## Crystals of three elements: formation energy, Young's modulus and Grüneisen parameter

The table below lists the formation energy, Young's modulus and Grüneisen parameter of 11 crystals of three elements, calculated at the PET-OMAD-S level with UPET. The mean atomic mass is not a calculated result: it follows directly from the chemical formula.

<table>
<tr><th>crystal</th><th>structure</th><th>formation energy (eV/atom)</th><th>mean atomic mass (u)</th><th>Young's modulus (GPa)</th><th>Grüneisen parameter at 300 K</th></tr>
<tr><td>SiGe3C4</td><td>P-43m</td><td>0.2138</td><td>37</td><td>355</td><td>0.803</td></tr>
<tr><td>Mg4Ag3Au</td><td>Im-3m</td><td>−0.3351</td><td>77</td><td>77</td><td>2.139</td></tr>
<tr><td>Li2AuGe</td><td>F-43m</td><td>−0.5100</td><td>71</td><td>81</td><td>1.796</td></tr>
<tr><td>CdPb3S4</td><td>R-3m</td><td>−0.5424</td><td>108</td><td>62</td><td>2.244</td></tr>
<tr><td>Cd2SeS</td><td>P-4m2</td><td>−0.5942</td><td>84</td><td>41</td><td>0.479</td></tr>
<tr><td>ZnCd2S3</td><td>Imm2</td><td>−0.6901</td><td>64</td><td>59</td><td>0.587</td></tr>
<tr><td>LuInPd2</td><td>Heusler</td><td>−0.8130</td><td>126</td><td>87</td><td>2.558</td></tr>
<tr><td>Sc3Au2Pt</td><td>P-3m1</td><td>−0.9504</td><td>121</td><td>113</td><td>2.414</td></tr>
<tr><td>Y4BiAs3</td><td>Pm-3m</td><td>−1.3659</td><td>99</td><td>108</td><td>1.096</td></tr>
<tr><td>ScAl2N3</td><td>I-4m2</td><td>−1.4926</td><td>23</td><td>188</td><td>0.810</td></tr>
<tr><td>Hf2TiN3</td><td>P-3m1</td><td>−1.9276</td><td>74</td><td>373</td><td>1.885</td></tr>
</table>

Crystals whose Grüneisen parameter is larger mostly show a higher mean atomic mass as well. Li2AuGe and Cd2SeS are an exception: the Grüneisen parameter of Li2AuGe is larger (1.796 against 0.479), but its mean atomic mass of 71 u is lower than that of Cd2SeS (84 u). Mg4Ag3Au and Y4BiAs3 should be flagged as well. In spite of the larger Grüneisen parameter of Mg4Ag3Au (2.139, compared with 1.096 for Y4BiAs3), the mean atomic mass of Mg4Ag3Au is lower, at 77 u against 99 u. At the top of the range for Grüneisen parameter is LuInPd2, with 2.558. At the bottom is Cd2SeS, with 0.479.